# Point defects in crystals that contain silicon: calculated defect formation energy, maximum shift of a host atom and outward shift of the neighbours

Below are the defect formation energy, maximum shift of a host atom and outward shift of the neighbours for 13 point defects in crystals that contain silicon. All values come from PET-OMat-S calculations that I ran in UPET 0.3.1.

```
crystal   crystal structure                                                defect  defect formation energy (eV)  max. shift of a host atom (Å)  mean outward shift of neighbours (Å)
Si3N4                  P31c      N-on-Si antisite (site 2 of 2), cell of 28 atoms                         6.831                          0.269                                 -0.11
SiGe                     Cm  Si vacancy (next to 2 Ge and 2 Si), cell of 35 atoms                         2.967                          0.384                                 -0.27
Si3Ge2                 Imm2  Si vacancy (next to 1 Ge and 3 Si), cell of 29 atoms                         2.553                          2.218                                 -0.55
SiO2                 rutile                           O vacancy, cell of 23 atoms                         2.447                          0.089                                 -0.06
Si7Ge4Sn                 Cm            Si vacancy (site 3 of 7), cell of 23 atoms                         2.199                          0.798                                  0.16
Ni2Si3             P6_3/mmc            Si vacancy (6-fold site), cell of 39 atoms                         2.193                          0.055                                  0.05
VPt2Si3              Pmc2_1                    Pt-on-V antisite, cell of 24 atoms                         0.665                          0.230                                  0.03
Si5GeSn2               Cmm2                   Si-on-Ge antisite, cell of 32 atoms                         0.078                          0.044                                 -0.04
SiGe2                  P3m1     Si-on-Ge antisite (site 3 of 8), cell of 36 atoms                         0.052                          0.048                                 -0.05
SiGe5                 I-4m2                   Ge-on-Si antisite, cell of 30 atoms                         0.000                          0.049                                  0.05
Si8Ge7C                  C2     Si-on-Ge antisite (site 2 of 4), cell of 32 atoms                        -0.014                          0.050                                 -0.04
Si5Ge3                 C2/c     Ge-on-Si antisite (site 3 of 3), cell of 32 atoms                        -0.015                          0.045                                  0.04
Si3Ge5                   Cm    Si-on-Ge antisite (site 4 of 10), cell of 32 atoms                        -0.047                          0.045                                 -0.04
```

Crystals with a larger maximum shift of a host atom tend to have a higher defect formation energy as well, though not in every case. I find that the Si-on-Ge antisite in Si8Ge7C and the Si-on-Ge antisite in Si5GeSn2 break the tendency. The Si-on-Ge antisite in Si8Ge7C has the larger maximum shift of a host atom (0.050 Å to 0.044 Å), while its defect formation energy, -0.014 eV, is lower than that of the Si-on-Ge antisite in Si5GeSn2, 0.078 eV. Mean defect formation energy: 0.864 eV for the 9 crystals that contain germanium, 3.034 eV for the others. All defects here are neutral. Their energies refer to atoms exchanged with the pure elements.